The table below lists the maximum atomic spin moment and gap between filled and empty levels of 10 platinum-doped crystals, all calculated with PBEsol in the unnamed code.

| crystal | crystal structure | defect | max. spin moment of an atom (μB) | gap between filled and empty levels (eV) |
|---|---|---|---|---|
| SiO2 | P4_12_12 | Pt-doped, cell of 24 atoms | 0.754 | 0.11 |
| BiFeO3 | R3c | Pt-doped, cell of 40 atoms | 3.532 | 0.00 |
| GaN | wurtzite | Pt-doped, cell of 36 atoms | 1.087 | 0.27 |
| MgO | rock salt | Pt-doped, cell of 54 atoms | 1.206 | 0.83 |
| ZnS | wurtzite | Pt-doped, cell of 36 atoms | 0.764 | 0.08 |
| LiNbO3 | R3c | Pt-doped, cell of 70 atoms | 0.643 | 0.00 |
| MgSe | zinc blende | Pt-doped, cell of 54 atoms | 0.816 | 0.00 |
| NiSnF6 | R-3 | Pt-doped, cell of 32 atoms | 1.688 | 0.99 |
| Ni2SiO4 | spinel | Pt-doped, cell of 28 atoms | 1.581 | 0.00 |
| Ba2CoO4 | Pnma | Pt-doped, cell of 28 atoms | 2.733 | 0.00 |

If you sort the crystals by maximum atomic spin moment, the gap between filled and empty levels jumps around without any clear trend. Pt-doped BiFeO3 has the largest maximum atomic spin moment in the table, at 3.532 μB. The smallest maximum atomic spin moment belongs to Pt-doped LiNbO3, at 0.643 μB.